The table lists the Fermi velocity and density of 17 crystals of space group R3m that contain nitrogen, calculated with LDA in SIESTA 5.4.2. The mean atomic mass follows from the formula alone and does not come from the calculations.

\begin{tabular}{lrrr}
\hline
crystal & mean Fermi velocity (×10⁵ m/s) & density (g/cm³) & mean atomic mass (u) \\
\hline
TiMoN2 & 2.236 & 6.2 & 42.96 \\
VWN & 3.522 & 12.6 & 82.93 \\
RuWN & 3.603 & 14.7 & 99.64 \\
TiMoN & 3.802 & 7.4 & 52.61 \\
In2AsN & 3.902 & 6.3 & 79.64 \\
TaMoN & 4.201 & 13.1 & 96.97 \\
TiNbN2 & 4.226 & 5.7 & 42.20 \\
ZrTiN2 & 4.404 & 5.3 & 41.78 \\
NbVCN & 4.735 & 7.3 & 42.47 \\
TiWCN & 6.281 & 11.0 & 64.43 \\
TiNbCN & 6.514 & 6.9 & 41.70 \\
ZrTiCN & 6.715 & 6.4 & 41.28 \\
TaWCN & 6.765 & 15.4 & 97.70 \\
ZrNbCN & 6.768 & 7.7 & 52.54 \\
ZrTaCN & 7.657 & 11.0 & 74.55 \\
TaNbCN & 7.908 & 11.6 & 74.97 \\
ZrHfCN & 8.683 & 10.3 & 73.93 \\
\hline
\end{tabular}

The highest density in the table belongs to TaWCN, at 15.4 g/cm³, and the lowest density to ZrTiN2, at 5.3 g/cm³. A higher density generally goes with a higher mean atomic mass, although not in every case. ZrNbCN and In2AsN run against this tendency. ZrNbCN has the higher density of the two (7.7 g/cm³ against 6.3 g/cm³), yet its mean atomic mass is lower (52.54 u against 79.64 u). For In2AsN, the volume per atom is 21.1 Å³. For ZrNbCN, it is 11.3 Å³. This difference explains why In2AsN is the less dense crystal although its atoms are heavier. Density is the mean atomic mass divided by the volume per atom. Separating the 4 crystals that contain tungsten from the rest gives mean density values of 13.4 g/cm³ and 8.1 g/cm³, respectively.